### Net spin moment per atom, band gap and density across crystals that contain hydrogen

For 6 crystals that contain hydrogen I calculated the net spin moment per atom, band gap and density with rVV10, using the unnamed plane-wave code. The results are in the table below.

```
crystal          net moment per atom (μB)  band gap (eV)  density (g/cm³)
MnH2O2 (C2/m)                         0.0            0.7             3.28
CoH2O2 (C2/m)                         0.0            0.4             3.77
CoAuH4O4 (P-1)                        0.2            0.0             5.39
VCuH4O4 (P-1)                         0.2            0.3             3.15
FePtH4O4 (P2/m)                       0.2            0.0             5.84
MnFeH4O4 (P2/m)                       0.9            0.2             3.39
```

Sorting by density puts the crystals roughly, but not exactly, in order of falling band gap. One exception is MnH2O2: its density is higher than that of VCuH4O4 (3.28 g/cm³ against 3.15 g/cm³), yet its band gap is larger (0.7 eV against 0.3 eV).